Using PBE in the unnamed plane-wave code, the mean nearest-neighbour distance and shear modulus were calculated for 12 crystals that contain nickel, and the results are tabulated below. Unlike the other columns, the mean atomic mass comes from the formula alone.

```
crystal             mean atomic mass (u)  mean nearest-neighbour distance (Å)  shear modulus (GPa)
LaZnNiSi (Cmmm)                     72.8                                 2.56                38.19
Ti2AlNi2P (R3m)                     45.2                                 2.39                78.22
MnFeNi6 (Fm-3m)                     57.9                                 2.52                98.22
Ni2SiGe (Pmc2_1)                    54.5                                 2.32                69.42
Ni2AuSn (P4_2/mmc)                 108.3                                 2.67                28.51
HfCoNiSi2 (I-4m2)                   70.5                                 2.38                88.67
BaLaNi2O6 (P4/mmm)                  49.0                                 2.09                78.28
AlNi2O4 (spinel)                    29.8                                 1.87                45.77
FeNi3 (Cu3Au type)                  58.0                                 2.51                97.46
Zn2NiPd (Pmmm)                      74.0                                 2.58                58.05
NiRu5 (Pmn2_1)                      94.0                                 2.62               149.94
Al3Ga3Ni2Pt2 (Pm)                   79.8                                 2.49                63.71
```

The shear modulus of NiRu5 is the highest in the table, at 149.94 GPa, and that of Ni2AuSn the lowest, at 28.51 GPa. Sorting by shear modulus does not bring the mean atomic mass into any clear order.